## Crystals of space group R-3m: Fermi velocities

We calculated the Fermi velocities of 13 crystals of space group R-3m with RPBE in SIESTA 5.4.2, and the results are listed below. For the geometry, we relied on structures that had already been relaxed with PBEsol. The mean atomic mass is not a result of the calculations. It follows directly from the formula.

| crystal | mean Fermi velocity (×10⁵ m/s) | mean atomic mass (u) |
|---|---|---|
| Ti2CO | 4.8 | 30.94 |
| TiCrC2 | 2.9 | 30.97 |
| Ga2CS | 6.4 | 45.88 |
| NiCu | 3.5 | 61.12 |
| In2CS | 6.0 | 68.43 |
| AlIn | 13.8 | 70.90 |
| VPbN2 | 4.7 | 71.54 |
| Co2RhRu | 3.5 | 80.46 |
| Co2RhIr | 3.5 | 103.25 |
| Tl2CS | 6.0 | 113.21 |
| GaHgTe2 | 11.6 | 131.38 |
| PdIr | 4.1 | 149.32 |
| TaW | 5.1 | 182.39 |

No crystal here goes above the Fermi velocity of AlIn, which is 13.8 ×10⁵ m/s, or below that of TiCrC2, which is 2.9 ×10⁵ m/s. In this table, the mean atomic mass and the Fermi velocity show no clear relation to each other. AlIn and VPbN2 have nearly the same mean atomic mass (70.90 u and 71.54 u), but their Fermi velocity differs clearly (13.8 ×10⁵ m/s against 4.7 ×10⁵ m/s).